Listed below are 19 crystals of space group P31m together with their bulk modulus, density, electronic permittivity and shear modulus. All values were obtained from PBEsol calculations performed in VASP.

| crystal | bulk modulus (GPa) | density (g/cm³) | electronic relative permittivity | shear modulus (GPa) |
|---|---|---|---|---|
| AlB5N6 | 340.8 | 3.5 | 4.699 | 276 |
| Si5SnC6 | 205.5 | 4.1 | 7.679 | 162 |
| Ge5SnC6 | 175.7 | 6.1 | 8.268 | 139 |
| Sc3Al2InN6 | 151.3 | 4.1 | 6.308 | 57 |
| Sc2AlIn3N6 | 149.1 | 5.3 | 6.659 | 55 |
| Y3Al2InN6 | 133.2 | 4.9 | 6.688 | 44 |
| Al6SbAs5 | 68.6 | 3.8 | 10.048 | 36 |
| Be5CdTe6 | 56.3 | 5.4 | 7.779 | 33 |
| Al2GaAg3S6 | 84.3 | 4.9 | 8.860 | 33 |
| MgZn3Cd2S6 | 67.1 | 4.1 | 5.738 | 23 |
| Mg2Zn3CdS6 | 66.9 | 3.6 | 5.369 | 23 |
| Mg3Zn3TeSe5 | 52.8 | 4.3 | 6.205 | 18 |
| Mg6SeS5 | 56.4 | 2.3 | 4.226 | 17 |
| Mg6TeSe5 | 45.7 | 3.4 | 4.920 | 14 |
| Mg6Te5Se | 38.1 | 3.7 | 5.486 | 12 |
| Ca6As3BrCl2 | 35.6 | 2.9 | 5.224 | 9 |
| Ca6As3Br2Cl | 35.1 | 3.0 | 5.270 | 8 |
| LiAg5I6 | 28.4 | 5.4 | 4.958 | 6 |
| Rb3As5O9 | 14.5 | 3.7 | 3.125 | 4 |

- Within the table, the shear modulus is highest for AlB5N6, at 276 GPa, and lowest for Rb3As5O9, at 4 GPa.
- In general, a higher shear modulus is accompanied by a higher bulk modulus, with some exceptions.
- One case that departs from this is Be5CdTe6, whose shear modulus of 33 GPa exceeds the 23 GPa of MgZn3Cd2S6, while its bulk modulus of 56.3 GPa is lower than the 67.1 GPa of MgZn3Cd2S6.
- Separating the 4 crystals that contain nitrogen from the others gives mean values of the shear modulus of 108 GPa and 36 GPa, respectively.